### Calculated mean nearest-neighbour distance and surface energy for films with (001) faces that contain tellurium

The table lists the mean nearest-neighbour distance and surface energy of 9 films with (001) faces that contain tellurium, all calculated with r2SCAN in VASP 6.6.1.

| crystal | crystal structure | film | mean nearest-neighbour distance (Å) | surface energy (J/m²) |
|---|---|---|---|---|
| Pb3TeSe2(001) | Immm | 19.8 Å | 3.0066 | 0.411 |
| SnTe(001) | rock salt | 15.7 Å | 3.0426 | 0.215 |
| ReTe2(001) | Pa-3 | 13.1 Å | 2.6399 | 0.628 |
| RuTe2(001) | Pa-3 | 6.4 Å | 2.5739 | 0.855 |
| YbTe(001) | rock salt | 12.5 Å | 3.1116 | 0.406 |
| MgTe(001) | rock salt | 14.9 Å | 2.9084 | 0.287 |
| PbTe(001) | rock salt | 12.9 Å | 3.0644 | 0.193 |
| Ag2Te(001) | P2_1/c | 15.2 Å | 2.8071 | 0.416 |
| RhAsTe(001) | P2_13 | 9.2 Å | 2.4765 | 0.917 |

In most pairs of crystals, the one with the higher surface energy has the smaller mean nearest-neighbour distance. YbTe(001) and SnTe(001) go against this tendency. YbTe(001) has the higher surface energy (0.406 J/m² against 0.215 J/m²), yet its mean nearest-neighbour distance, 3.1116 Å, is larger than that of SnTe(001), 3.0426 Å. The mean nearest-neighbour distance is largest for YbTe(001) at 3.1116 Å and smallest for RhAsTe(001) at 2.4765 Å.